Each row below is one of 13 crystals of two elements, with its density of states near the Fermi level, mean nearest-neighbour distance and density as calculated by VASP using r2SCAN.

```
crystal   structure  DOS within 0.2 eV of the Fermi level (states/eV per atom)  mean nearest-neighbour distance (Å)  density (g/cm³)
Al2Pb     CdI2 type                                                       0.45                                2.920             6.51
ZrNi      CsCl type                                                       1.04                                2.765             7.65
RhRu3          Pmm2                                                       0.87                                2.647            12.41
Ir7W          Fm-3m                                                       0.60                                2.732            22.01
SiSn      NiAs type                                                       0.48                                2.828             5.42
CoH       rock salt                                                       0.44                                1.843             7.95
LiBi         P4/mmm                                                       0.31                                3.172             7.58
Ti3Cu    Cu3Au type                                                       1.60                                2.802             5.53
AgAu2      P6_3/mmc                                                       0.24                                2.739            15.62
AlAs      NiAs type                                                       0.16                                2.624             4.68
LiNb           Pmma                                                       0.82                                2.629             4.71
Ti3Mo4         C2/m                                                       1.06                                2.669             7.88
InAg3         P-3m1                                                       0.29                                2.902             9.62
```

The density spans from 4.68 g/cm³ for AlAs up to 22.01 g/cm³ for Ir7W. For these crystals, density of states near the Fermi level and density vary largely independently of each other.